## Calculated extinction coefficient at 193 nm, refractive index at 589 nm, median optical transition energy and onset of strong absorption of crystals of three elements

In the table, calculated values of the extinction coefficient at 193 nm, refractive index at 589 nm, median optical transition energy and onset of strong absorption are given for 11 crystals of three elements. The calculations were performed with VASP 6.6.1 at the r2SCAN (shifted to the DSH gap) level.

```
crystal         structure  extinction coefficient at 193 nm  refractive index at 589 nm  median optical transition energy (eV)  onset of absorption above 10 per μm (eV)
Ga2TeS2            I4_1md                             1.917                        2.50                                    6.8                                       3.8
Al2TeS2            I4_1md                             1.351                        2.34                                    7.3                                       4.3
YAlO3    cubic perovskite                             0.006                        1.92                                   11.8                                       7.2
VTlF8                Amm2                             0.000                        1.61                                   11.3                                       7.3
CaHF               P4/nmm                             0.030                        1.58                                   12.5                                       6.9
CaHF               P4_222                             0.111                        1.58                                   12.3                                       6.5
CaHF                P-43m                             0.005                        1.58                                   12.4                                       6.6
NbTlF8               Amm2                             0.000                        1.55                                   14.5                                       7.6
CaHF         half-Heusler                             0.000                        1.54                                   12.7                                       8.5
TaTlF8               Amm2                             0.000                        1.53                                   15.5                                       7.7
TlSbF8               Amm2                             0.031                        1.46                                   16.0                                       7.2
```

Of all entries, Ga2TeS2 has the highest refractive index at 589 nm and TlSbF8 the lowest, with 2.50 and 1.46 respectively. A higher refractive index at 589 nm is, in most cases, accompanied by a lower median optical transition energy. YAlO3 goes against this: its refractive index at 589 nm is higher than that of VTlF8 (1.92 against 1.61), yet its median optical transition energy is higher (11.8 eV against 11.3 eV). In the series VTlF8 1.61, NbTlF8 1.55, TaTlF8 1.53, where a single element is replaced by the next element down its group, the refractive index at 589 nm falls at each step.